Electron affinity, ionisation energy and minimum direct gap of films that contain oxygen: calculated values

The following table holds the electron affinity, ionisation energy and minimum direct gap of 8 films that contain oxygen. The values come from calculations in CP2K with PBE. The geometries had been relaxed with LDA before the present calculations.

| crystal | crystal structure | film | electron affinity (eV) | ionisation energy (eV) | minimum direct gap (eV) |
|---|---|---|---|---|---|
| ZrHfO4(100) | Pmmn | 7.1 Å | 2.3 | 5.8 | 3.572 |
| TiZnMoO6(010) | Cm | 3.7 Å | 4.5 | 7.4 | 2.919 |
| Ta2O5(010) | Cmmm | 19.4 Å | 4.5 | 5.5 | 2.152 |
| ZrO2(110) | I4_1/amd | 7.0 Å | 2.4 | 5.8 | 3.386 |
| YAlO3(11-20) | P3m1 | 6.6 Å | 1.3 | 4.6 | 3.303 |
| LiNbO3(11-20) | R3c | 5.1 Å | 3.2 | 6.8 | 3.579 |
| TiSiO4(010) | Cmmm | 6.2 Å | 6.4 | 7.8 | 1.439 |
| SrTiO3(100) | I4/mcm | 5.4 Å | 2.3 | 5.5 | 3.278 |

The electron affinity is largest for TiSiO4(010), at 6.4 eV, and smallest for YAlO3(11-20), at 1.3 eV. Ordering the crystals by ionisation energy shows that the electron affinity is generally larger where the ionisation energy is higher. ZrHfO4(100) and Ta2O5(010) depart from this tendency. The ionisation energy of ZrHfO4(100) is higher (5.8 eV against 5.5 eV), but its electron affinity is smaller (2.3 eV against 4.5 eV). The mean electron affinity is 4.4 eV among the 3 crystals that contain titanium and 2.7 eV among the others.